The table below lists the density and volume per atom of 14 crystals that contain nitrogen, calculated with PET-OMat-S in UPET 0.3.1. The mean atomic mass is not a result of the calculations. It follows directly from the formula.

| crystal | density (g/cm³) | volume per atom (Å³) | mean atomic mass (u) |
|---|---|---|---|
| GdN (zinc blende) | 7.462 | 19.1 | 85.6 |
| LuYN2 (P4/mmm) | 8.597 | 14.1 | 73.0 |
| TiWN2 (R-3m) | 10.836 | 10.0 | 64.9 |
| Sr2InSbN4 (C2/m) | 6.537 | 14.9 | 58.5 |
| Y5InN6 (C2/m) | 6.149 | 14.5 | 53.6 |
| SrZn2N2 (P2/m) | 5.341 | 15.3 | 49.3 |
| CdSiN2 (R3m) | 5.585 | 12.5 | 42.1 |
| Sc4InN5 (Immm) | 5.120 | 11.8 | 36.5 |
| Al3InN4 (Pm-3m) | 5.333 | 9.8 | 31.5 |
| Ti3CN2 (P-3m1) | 5.179 | 9.8 | 30.6 |
| Ti2N2O (Cmc2_1) | 2.804 | 16.6 | 27.9 |
| CaPCN (R3m) | 1.972 | 20.4 | 24.3 |
| Al7GaN8 (P4/mmm) | 4.478 | 8.6 | 23.2 |
| Li2PCN (I4mm) | 1.263 | 18.6 | 14.2 |

The mean atomic mass and the density broadly rise together. Crystals with a higher mean atomic mass mostly also have a higher density. Compare GdN with TiWN2. The mean atomic mass is 85.6 u for GdN and 64.9 u for TiWN2, so it is higher for GdN, yet the density of GdN, 7.462 g/cm³, is lower than the 10.836 g/cm³ of TiWN2.

Since density is the mean atomic mass divided by the volume per atom, GdN can be less dense than TiWN2 while having heavier atoms. This is the case here because each atom of GdN occupies more volume, 19.1 Å³ compared with 10.0 Å³. A mean density of 2.805 g/cm³ is found for the 3 crystals that contain carbon, compared with 6.204 g/cm³ for the remainder.